For 12 crystals that contain oxygen, we calculated the minimum direct gap and effective electron mass with r2SCAN, running GPAW 26.7.0. Here is what came out. Before these calculations, we relaxed all structures with PBEsol. Unlike the other columns, the mean atomic mass comes straight from the formula rather than from the calculations.

```json
[
  {"crystal": "Li5PO", "structure": "F-43m", "mean atomic mass (u)": 12, "minimum direct gap (eV)": 1.160, "electron mass (mₑ)": 0.2},
  {"crystal": "Ga2O3", "structure": "R-3c", "mean atomic mass (u)": 37, "minimum direct gap (eV)": 3.698, "electron mass (mₑ)": 0.2},
  {"crystal": "LuGa3O6", "structure": "Cm", "mean atomic mass (u)": 48, "minimum direct gap (eV)": 2.877, "electron mass (mₑ)": 0.3},
  {"crystal": "ZrSnO4", "structure": "Cmmm", "mean atomic mass (u)": 46, "minimum direct gap (eV)": 2.861, "electron mass (mₑ)": 0.4},
  {"crystal": "GaCuO2", "structure": "P6_3/mmc", "mean atomic mass (u)": 41, "minimum direct gap (eV)": 2.175, "electron mass (mₑ)": 0.5},
  {"crystal": "SnSiO4", "structure": "F-43m", "mean atomic mass (u)": 35, "minimum direct gap (eV)": 3.757, "electron mass (mₑ)": 0.5},
  {"crystal": "Li8PbO6", "structure": "R-3", "mean atomic mass (u)": 24, "minimum direct gap (eV)": 3.219, "electron mass (mₑ)": 0.7},
  {"crystal": "Sr2HfTiO6", "structure": "P4/m", "mean atomic mass (u)": 50, "minimum direct gap (eV)": 3.202, "electron mass (mₑ)": 0.7},
  {"crystal": "CsPTeH2O3", "structure": "Cm", "mean atomic mass (u)": 43, "minimum direct gap (eV)": 3.150, "electron mass (mₑ)": 0.8},
  {"crystal": "TiSnPb2O6", "structure": "R3m", "mean atomic mass (u)": 68, "minimum direct gap (eV)": 3.136, "electron mass (mₑ)": 1.0},
  {"crystal": "HfTiPb2O6", "structure": "R3m", "mean atomic mass (u)": 74, "minimum direct gap (eV)": 3.108, "electron mass (mₑ)": 1.2},
  {"crystal": "HfWO5", "structure": "Pmc2_1", "mean atomic mass (u)": 63, "minimum direct gap (eV)": 0.992, "electron mass (mₑ)": 1.9}
]
```

The minimum direct gap is largest for SnSiO4 and smallest for HfWO5, with values of 3.757 eV and 0.992 eV. Across these crystals, the mean atomic mass does not follow the minimum direct gap in any obvious direction. The minimum direct gap barely separates CsPTeH2O3 from HfTiPb2O6, at 3.150 eV and 3.108 eV, while the mean atomic mass does, at 43 u and 74 u.